Calculated density, volume per atom, lattice parameter b and formation energy of crystals of space group P2/m

Calculations with r2SCAN+D3(BJ) in the unnamed code provided the density, volume per atom, lattice parameter b and formation energy of the 9 crystals of space group P2/m listed here.

```
crystal,density (g/cm³),volume per atom (Å³),b (Å),formation energy (eV/atom)
Bi4Te4SeS,7.47,32.40,4.2774,-0.352
Sb4Te3S3,5.63,28.48,4.0861,-0.185
In4Se3S3,5.42,24.30,3.8769,-0.728
PtSnSe2S2,6.57,22.57,3.6993,-0.525
Hf3TaSe6S2,7.35,23.62,3.6427,-1.452
Ga4Se3S3,4.92,20.66,3.6075,-0.620
ZrHf2TiS8,4.80,21.67,3.5907,-1.801
Al4Se3S3,3.65,20.05,3.5609,-1.068
GeSeS,4.76,21.36,3.5068,-0.255
```

The volume per atom and the lattice parameter b tend to rise together: a larger volume per atom usually comes with a larger lattice parameter b. Hf3TaSe6S2 and PtSnSe2S2 run against this tendency. The volume per atom is 23.62 Å³ for Hf3TaSe6S2 and 22.57 Å³ for PtSnSe2S2, but the lattice parameter b of Hf3TaSe6S2, 3.6427 Å, is smaller than that of PtSnSe2S2, 3.6993 Å. Along Al4Se3S3 20.05 Å³, Ga4Se3S3 20.66 Å³, In4Se3S3 24.30 Å³, where a single element moves down its group, the volume per atom grows at each step.

The calculations leave open whether all of these crystals can be made. Some of them have only been proposed on paper.